Change in volume per atom and distance to the site's neighbours across point defects in crystals that contain sulfur

The table below lists change in volume per atom and distance to the site's neighbours for 10 point defects in crystals that contain sulfur, all calculated with MACE-MPA-0 in MACE.

```
crystal    crystal structure                                          defect  change in volume (%)  mean distance to neighbours (Å)
AgSbS                   Pnma                       O-doped, cell of 24 atoms                  −2.6                             2.30
Sb4Te4SeS                 P1                      As-doped, cell of 30 atoms                  −1.0                             2.76
MgHg2Te2S               P3m1                       V-doped, cell of 24 atoms                  −0.1                             2.22
NbAu3Se3S                R3m                      Ta-doped, cell of 32 atoms                   0.1                             2.49
Zn2SeS                 P-4m2                      As-doped, cell of 32 atoms                   1.1                             2.40
Ga2Se2S                 Imm2                      Te-doped, cell of 45 atoms                   1.1                             2.64
InS                     Pnnm                      Te-doped, cell of 32 atoms                   2.3                             2.84
ReTeS                  F-43m                      In-doped, cell of 24 atoms                   4.7                             2.61
Ti6SeS5                P-6m2                                          20% Te                   6.0                             2.77
GeS                      R3m  25% Sb, −3% biaxial strain in the (0001) plane                  10.1                             2.78
```

- Of all crystals in the table, GeS with 25% Sb has the largest change in volume per atom (10.1 %) and O-doped AgSbS the smallest change in volume per atom (−2.6 %).
- Roughly speaking, distance to the site's neighbours follows change in volume per atom: a larger change in volume per atom mostly goes with a larger distance to the site's neighbours.
- Compare As-doped Zn2SeS with As-doped Sb4Te4SeS: change in volume per atom is 1.1 % and −1.0 %, distance to the site's neighbours is 2.40 Å and 2.76 Å. So As-doped Zn2SeS has the larger change in volume per atom but the smaller distance to the site's neighbours.